A table of minimum direct gaps for crystals that contain gallium

For 20 crystals that contain gallium, the minimum direct gaps were calculated with PBEsol using VASP, and the results are collected in the following table. The crystal structures had been relaxed beforehand with PBE. The mean atomic mass follows from the chemical formula alone and is not a result of the calculations.

```
crystal	mean atomic mass (u)	minimum direct gap (eV)
GaN (NiAs type)	42	1.351
Sc3GaO6 (R3)	30	4.282
Al2Ga3P5 (I-4m2)	42	1.445
GaInO3 (C2/m)	47	1.173
ScGaBi2O6 (R3)	63	3.131
AlGa3O6 (R3)	33	3.147
Ga2In2SeS3 (Pm)	68	1.595
AlGaO3 (C2/m)	29	3.223
GaIn2BP4 (Pm)	54	0.180
AlGaS3 (C2/m)	39	1.236
Ga4GeS8 (C2/m)	47	0.795
Zn2GaIn3O8 (Cm)	48	0.711
Al3GaIn4S12 (R3)	50	0.997
LuSc3Al2Ga2O12 (R3)	35	4.340
Sc2GaInO6 (Cm)	37	3.073
Sc3AlGa2N6 (Cm)	32	2.373
GaN (wurtzite)	42	1.673
LiGaAsCl (I2_12_12_1)	47	1.089
Ga2Tl2SeS3 (Pm)	90	1.042
AlGaInN3 (Cc)	42	1.508
```

On the whole, a larger minimum direct gap goes with a lower mean atomic mass in this table. Against this trend, ScGaBi2O6 has a larger minimum direct gap than AlGaS3 (3.131 eV and 1.236 eV), but a mean atomic mass that is higher, 63 u as opposed to 39 u. Whether all of these crystals can actually be made is not shown by calculations of this kind, and some of them exist only on paper.